## Computed densities of states near the Fermi level for crystals that contain aluminium

Using r2SCAN in VASP, we calculated the densities of states near the Fermi level of 16 crystals that contain aluminium, and the results are listed below. Structure relaxation was done separately, with PBEsol, ahead of the calculations reported here. For mean atomic mass, the formula is all that is needed, so this column is not a calculated property.

| crystal | mean atomic mass (u) | DOS within 0.2 eV of the Fermi level (states/eV per atom) |
|---|---|---|
| VAlO3 (R32) | 25.2 | 0.518 |
| TiAl2 (I4/mmm) | 33.9 | 0.459 |
| MgAl2Cu (Cmcm) | 35.5 | 0.265 |
| Al5CoNi (Cm) | 36.1 | 0.469 |
| AlInO3 (cubic perovskite) | 38.0 | 0.169 |
| Al2CoNi (P4/mmm) | 42.9 | 0.546 |
| Ti4AlSbC2 (P-6m2) | 45.5 | 0.393 |
| Al3Rh (P4/mmm) | 46.0 | 0.358 |
| AlFe2Co (P4/mmm) | 49.4 | 0.813 |
| Al5Ag2 (R-3m) | 50.1 | 0.316 |
| AlCo2Cu2 (Imm2) | 54.4 | 0.554 |
| Mo2AlN (P6_3/mmc) | 58.2 | 0.694 |
| Al2SbAs (Cm) | 62.7 | 0.339 |
| TaAl6W (P4/mmm) | 65.8 | 0.390 |
| TiAlRu2 (Heusler) | 69.2 | 0.845 |
| AlAuSn2 (P-3m1) | 115.3 | 0.355 |

Of all entries, TiAlRu2 has the highest density of states near the Fermi level at 0.845 states/eV per atom, and AlInO3 has the lowest density of states near the Fermi level at 0.169 states/eV per atom. For these crystals, density of states near the Fermi level and mean atomic mass do not follow each other in any clear way. Al3Rh and AlAuSn2 have nearly the same density of states near the Fermi level (0.358 states/eV per atom and 0.355 states/eV per atom), but their mean atomic mass differs clearly: 46.0 u against 115.3 u.